Single layers: ionisation energy and maximum atomic spin moment

Below you'll find the ionisation energy and maximum atomic spin moment of 9 single layers. Everything was calculated in VASP 6.6.1 at the HSE06 level. The atomic positions and cells were relaxed with rev-vdW-DF2 first.

```
crystal  ionisation energy (eV)  max. spin moment of an atom (μB)
CrClO                      7.61                              2.91
VTe2                       5.23                              1.46
MnCdCl4                    7.92                              4.58
MnPtS4                     6.47                              3.46
CrBr3                      7.51                              3.10
CrCl3                      8.46                              3.00
CrSiTe3                    5.31                              3.42
MnH2O2                     3.35                              4.61
MnZnBr4                    7.26                              4.54
```

The range of ionisation energy runs from 3.35 eV for MnH2O2 up to 8.46 eV for CrCl3. If you try to line up maximum atomic spin moment against ionisation energy here, no pattern really shows up. If you split off the 3 crystals that contain chlorine, their average ionisation energy is 8.00 eV, compared with 5.85 eV for the others.